## Selected crystals that contain bismuth and their calculated maximum zone-centre phonon frequency without LO shift and mean nearest-neighbour distance

The following table presents the maximum zone-centre phonon frequency without LO shift and mean nearest-neighbour distance of 12 crystals that contain bismuth, as calculated with WC using SIESTA 5.4.2.

```
crystal,structure,"max. phonon at Γ, no LO shift (cm⁻¹)",mean nearest-neighbour distance (Å)
Cs2AuBiBr6,P4/mmm,163,3.00
LuBi,rock salt,121,3.07
HfCoBi,half-Heusler,219,2.65
Ba2BiSbO6,R-3,638,2.20
K2ZnCdBi2,P-6m2,167,3.11
Sr3Bi2O8,R-3m,700,2.11
Ag3Bi,Cu3Au type,140,3.05
SnBiF,P-6m2,111,2.86
CuBiNF,P3m1,639,2.04
Na6BiP,P-6m2,216,2.97
NaHg2Bi,Heusler,164,3.17
BiSbAs2O10,P-1,769,1.82
```

As a rule, though with some deviations, the crystals whose maximum zone-centre phonon frequency without LO shift is higher are those whose mean nearest-neighbour distance is smaller. K2ZnCdBi2 and SnBiF do not follow the tendency. The maximum zone-centre phonon frequency without LO shift is 167 cm⁻¹ for K2ZnCdBi2 and 111 cm⁻¹ for SnBiF, so higher for K2ZnCdBi2, while the mean nearest-neighbour distance of K2ZnCdBi2 (3.11 Å) is larger than that of SnBiF (2.86 Å). Among the crystals in the table, NaHg2Bi has the largest mean nearest-neighbour distance, at 3.17 Å, and BiSbAs2O10 has the smallest mean nearest-neighbour distance, at 1.82 Å.